Density and c-axis product of resistivity and mean free path for a set of crystals of space group P3m1

The table lists the density and c-axis product of resistivity and mean free path of 9 crystals of space group P3m1. All values were calculated with PBEsol in VASP.

<table>
<tr><th>crystal</th><th>density (g/cm³)</th><th>c-axis product of resistivity and mean free path (×10⁻¹⁶ Ω m²)</th></tr>
<tr><td>Ta3WC2</td><td>15.6</td><td>13.59</td></tr>
<tr><td>In2Cu2Au</td><td>10.5</td><td>15.22</td></tr>
<tr><td>Al3NiRhIr</td><td>9.3</td><td>12.32</td></tr>
<tr><td>TiMoSi</td><td>6.1</td><td>19.14</td></tr>
<tr><td>Zr2NbCN2</td><td>7.5</td><td>10.75</td></tr>
<tr><td>TaNbGe</td><td>10.8</td><td>14.31</td></tr>
<tr><td>CuAgPdSb</td><td>9.7</td><td>11.96</td></tr>
<tr><td>InCuAuBi</td><td>11.3</td><td>14.09</td></tr>
<tr><td>GaAuPdSn</td><td>10.6</td><td>10.72</td></tr>
</table>

The c-axis product of resistivity and mean free path does not follow the density in any consistent way here. The density of In2Cu2Au is 10.5 g/cm³, close to the 10.6 g/cm³ of GaAuPdSn. The c-axis product of resistivity and mean free path, however, is 15.22 ×10⁻¹⁶ Ω m² for In2Cu2Au and 10.72 ×10⁻¹⁶ Ω m² for GaAuPdSn. The density ranges from 6.1 g/cm³ for TiMoSi to 15.6 g/cm³ for Ta3WC2.